### Calculated change in volume per atom and distance to the site's neighbours: point defects in crystals that contain indium

The table lists change in volume per atom and distance to the site's neighbours for 15 point defects in crystals that contain indium. All values were calculated with PET-OMat-S+D3(BJ) in UPET.

| crystal | crystal structure | defect | change in volume (%) | mean distance to neighbours (Å) |
|---|---|---|---|---|
| Cs2InTlH6 | Fm-3m | Pb-doped, cell of 40 atoms | 2.29 | 2.3917 |
| Ga3InSeS3 | P3m1 | Bi-doped, cell of 32 atoms | 2.19 | 2.7149 |
| Al2InAs3 | P3m1 | Pb-doped, −1% biaxial strain in the (0001) plane, cell of 24 atoms | 1.72 | 2.7293 |
| GaIn3N4 | P3m1 | 25% C | 1.46 | 2.1972 |
| InP | zinc blende | Se-doped, cell of 32 atoms | 1.07 | 2.7237 |
| MgGaInO4 | R3m | Cd-doped, cell of 28 atoms | 0.82 | 2.3025 |
| Ga5InN6 | R3 | 20% Zn | 0.61 | 2.0090 |
| InBi3Se3S3 | Cm | Cl-doped, cell of 30 atoms | 0.39 | 3.1269 |
| Sc4InN5 | Immm | 12.5% Hf | 0.15 | 2.2138 |
| InCuSe2 | I-42d | 10% As | -0.10 | 2.6177 |
| GaInSeS | P-6m2 | Hg-doped, cell of 32 atoms | -0.53 | 2.6916 |
| Ga3InTe2Se2 | P3m1 | As-doped, cell of 32 atoms | -0.71 | 2.4861 |
| ZnIn2Te4 | I-4 | Si-doped, −1.6% biaxial strain in the (001) plane, cell of 35 atoms | -0.75 | 2.5712 |
| In5BP2N4 | P3m1 | Ge-doped, cell of 36 atoms | -1.32 | 1.9393 |
| GaInAsP | Pmm2 | Zn-doped, cell of 32 atoms | -1.74 | 2.4098 |

No clear link between the distance to the site's neighbours and the change in volume per atom appears in these data.